Table of surface energy and mean nearest-neighbour distance: films with (100) faces

Each row below is one of 18 films with (100) faces, with its surface energy and mean nearest-neighbour distance as calculated by the chgnet package using CHGNet 0.3.0.

```
crystal         crystal structure    film  surface energy (J/m²)  mean nearest-neighbour distance (Å)
TiSi(100)                    Pnma  12.9 Å                  1.565                               2.4538
GaAl3N4(100)               Pmn2_1   7.8 Å                  1.499                               1.8594
Sc3CoC4(100)                 Immm   5.1 Å                  1.261                               1.8368
Sr2MgWO6(100)                I4/m   8.2 Å                  1.148                               2.0070
FeNi(100)                    C2/m  12.3 Å                  1.099                               2.4883
VPd3(100)                  I4/mmm   7.6 Å                  1.022                               2.5994
SnO2(100)                P4_2/mnm  11.9 Å                  0.938                               2.0646
IrWO4(100)                P-42_1m   6.9 Å                  0.880                               1.9508
HfO2(100)                I4_1/amd   8.0 Å                  0.873                               1.9984
CeFeSi(100)                P4/nmm   4.0 Å                  0.854                               2.4253
HfSnO4(100)                  Cmmm   6.8 Å                  0.743                               2.0136
WAs2(100)                    C2/m   8.0 Å                  0.642                               2.5846
BaLaGaO4(100)                I4mm   4.0 Å                  0.552                               2.1577
SrCu2Sb2(100)              P4/nmm   9.0 Å                  0.314                               2.7100
AlGa2Sb3(100)                Imm2   6.6 Å                  0.271                               2.6233
Sc2GeTe4(100)               I-4m2   8.7 Å                  0.188                               2.8239
Mg5Te3Se2(100)               C2/m  13.7 Å                  0.149                               2.7767
Rb2SiI5Br(100)               I4mm   7.9 Å                  0.016                               2.8593
```

If you sort by mean nearest-neighbour distance, Rb2SiI5Br(100) comes out on top with 2.8593 Å, while Sc3CoC4(100) sits at the bottom with 1.8368 Å. Looking at mean nearest-neighbour distance and surface energy side by side, most crystals with a larger mean nearest-neighbour distance show a lower surface energy.

One exception is TiSi(100). Its mean nearest-neighbour distance is larger than that of IrWO4(100) (2.4538 Å against 1.9508 Å), yet its surface energy is higher (1.565 J/m² against 0.880 J/m²). FeNi(100) and HfSnO4(100) form another exception. The mean nearest-neighbour distance of FeNi(100) is 2.4883 Å and that of HfSnO4(100) is 2.0136 Å, so FeNi(100) has the larger mean nearest-neighbour distance of the two. Its surface energy, however, is higher: 1.099 J/m² for FeNi(100) against 0.743 J/m² for HfSnO4(100). For TiSi(100) and CeFeSi(100) the mean nearest-neighbour distance is almost the same (2.4538 Å versus 2.4253 Å), yet the surface energy of TiSi(100) is 1.565 J/m² and that of CeFeSi(100) is 0.854 J/m².